# Change in volume per atom and distance to the site's neighbours across point defects in crystals that contain selenium

For 15 point defects in crystals that contain selenium, the change in volume per atom and distance to the site's neighbours below were calculated with PBE+D3(BJ) in GPAW 26.7.0.

| crystal | crystal structure | defect | change in volume (%) | mean distance to neighbours (Å) |
|---|---|---|---|---|
| Sb4Te3Se3 | Pm | 16.7% Cl | 0.9 | 2.9108 |
| Sn2SeS3 | P3m1 | Br-doped, +1% biaxial strain in the (0001) plane, cell of 24 atoms | 1.3 | 2.8795 |
| WMoSe2S2 | P3m1 | Bi-doped, +1.5% biaxial strain in the (0001) plane, cell of 24 atoms | 2.5 | 2.8634 |
| W4Te3Se5 | P3m1 | 16.7% I | 0.3 | 2.8482 |
| GeSn4Se5S5 | P3m1 | 20% Cl | 1.6 | 2.8327 |
| SnSeS | P-3m1 | As-doped, cell of 24 atoms | -0.4 | 2.7449 |
| GaInTeSe | P-6m2 | Sn-doped, −0.5% biaxial strain in the (0001) plane, cell of 32 atoms | 0.6 | 2.7303 |
| TiPtSnSe6 | P3m1 | As-doped, cell of 36 atoms | -1.1 | 2.6625 |
| HfSnSeS3 | P3m1 | As-doped, cell of 24 atoms | -1.1 | 2.6557 |
| HfSeS | P2/m | Zr-doped, −3% biaxial strain in the (100) plane, cell of 24 atoms | -0.1 | 2.5755 |
| WMoTeSe3 | P3m1 | Ta-doped, cell of 24 atoms | 0.5 | 2.5720 |
| InSe | R3m | S-doped, cell of 28 atoms | -0.7 | 2.5457 |
| GaSe | P6_3/mmc | Ge-doped, −0.8% biaxial strain in the (0001) plane, cell of 32 atoms | -0.1 | 2.5369 |
| HfSe2 | CdI2 type | 5.56% P | -1.8 | 2.5366 |
| NbMoTe2Se2 | P-6m2 | 25% V | -0.7 | 2.5353 |

Sb4Te3Se3 with 16.7% Cl has the largest distance to the site's neighbours in the table (2.9108 Å), and NbMoTe2Se2 with 25% V has the smallest (2.5353 Å). As a rule, a larger change in volume per atom goes with a larger distance to the site's neighbours in this table. One exception: Ge-doped GaSe has a larger change in volume per atom than As-doped TiPtSnSe6 (-0.1 % against -1.1 %), while its distance to the site's neighbours is smaller (2.5369 Å against 2.6625 Å). Averaged over the 3 crystals that contain hafnium, the distance to the site's neighbours is 2.5893 Å. The remaining crystals average 2.7218 Å.